Crystals that contain zirconium and their effective electron mass, band gap and effective hole mass

For 11 crystals that contain zirconium, the effective electron mass, band gap and effective hole mass were obtained from PBEsol calculations carried out with VASP 6.6.1, and the results are collected in the following table.

```
crystal,electron mass (mₑ),band gap (eV),hole mass (mₑ)
La4Zr3O12 (R-3),1.47,3.938,1.099
SrSc2ZrO6 (P2_1/c),1.24,3.032,2.445
NaScZr2O6 (Pmm2),0.78,2.939,1.880
SrZrO3 (R3m),0.66,3.455,1.326
Zr2Hf4Ni3Pt3Ge6 (Pmm2),0.59,0.367,0.493
Zr3GeO8 (P2/m),0.57,2.318,1.918
ZrSnO4 (Pc),0.52,2.956,2.329
ZrSiGe2O8 (Pm),0.47,1.527,1.554
SrZrSnPbO6 (P4/mmm),0.43,1.989,1.473
ZrHf2Pb3O9 (P4mm),0.32,2.144,0.568
ZrSi3GeSnN8 (R3m),0.23,0.995,0.530
```

The extremes of the effective electron mass in this set are La4Zr3O12, at 1.47 mₑ, and ZrSi3GeSnN8, at 0.23 mₑ, the former being the largest and the latter the smallest. A larger band gap is usually accompanied by a larger effective electron mass in this table. An exception is ZrHf2Pb3O9 compared with Zr2Hf4Ni3Pt3Ge6. Its band gap is larger: 2.144 eV versus 0.367 eV. Its effective electron mass is smaller: 0.32 mₑ versus 0.59 mₑ. Those 3 crystals in the table that contain tin average 0.39 mₑ in effective electron mass, while the others average 0.76 mₑ.

The calculations say nothing about whether all of these crystals can be prepared, and some of them have so far existed only on paper.